**Computed values of formation energy, density and volume per atom across crystals of two elements**

Calculations with MACE-MPA-0+D3(BJ) in MACE 0.3.16 were carried out for 13 crystals of two elements. The table gives the resulting formation energy, density and volume per atom. The mean atomic mass listed in the table is not a result of the calculations but follows directly from the chemical formula.

| crystal | structure | formation energy (eV/atom) | density (g/cm³) | volume per atom (Å³) | mean atomic mass (u) |
|---|---|---|---|---|---|
| B2O3 | P3_121 | -2.56 | 2.5 | 9.405 | 13.92 |
| SiO2 | P6_222 | -2.99 | 2.4 | 13.814 | 20.03 |
| Mg3N2 | R-3c | -0.88 | 2.9 | 11.668 | 20.19 |
| Na2O | Pn-3m | -1.10 | 1.7 | 20.299 | 20.66 |
| TiO2 | P6_422 | -3.08 | 2.2 | 19.965 | 26.62 |
| Nb2O5 | I4/mmm | -2.51 | 3.3 | 19.272 | 37.97 |
| BaH2 | fluorite | -0.58 | 3.8 | 20.301 | 46.45 |
| GaSe | R3m | -0.60 | 5.0 | 24.583 | 74.35 |
| InSe | Pnnm | -0.51 | 6.2 | 25.921 | 96.90 |
| SrTe | rock salt | -1.77 | 4.9 | 36.290 | 107.61 |
| HgO | Pnma | -0.46 | 10.6 | 16.931 | 108.29 |
| AsI3 | R-3 | -0.57 | 5.3 | 35.601 | 113.91 |
| In2Te3 | P6_1 | -0.25 | 5.9 | 34.259 | 122.49 |

In general, the formation energy is higher where the density is higher, with some exceptions. One departure from the trend concerns B2O3 and Na2O. With a density of 2.5 g/cm³, B2O3 lies above Na2O at 1.7 g/cm³, but its formation energy, -2.56 eV/atom, is lower than that of Na2O, -1.10 eV/atom. The tendency likewise fails for SrTe relative to Mg3N2. With values of 4.9 g/cm³ and 2.9 g/cm³, the density of SrTe is higher, whereas its formation energy (-1.77 eV/atom) is lower than that of Mg3N2 (-0.88 eV/atom). The mean formation energy is -2.12 eV/atom for the 6 crystals that contain oxygen and -0.74 eV/atom for all other crystals in the table. The highest formation energy in the table belongs to In2Te3 (-0.25 eV/atom), the lowest to TiO2 (-3.08 eV/atom).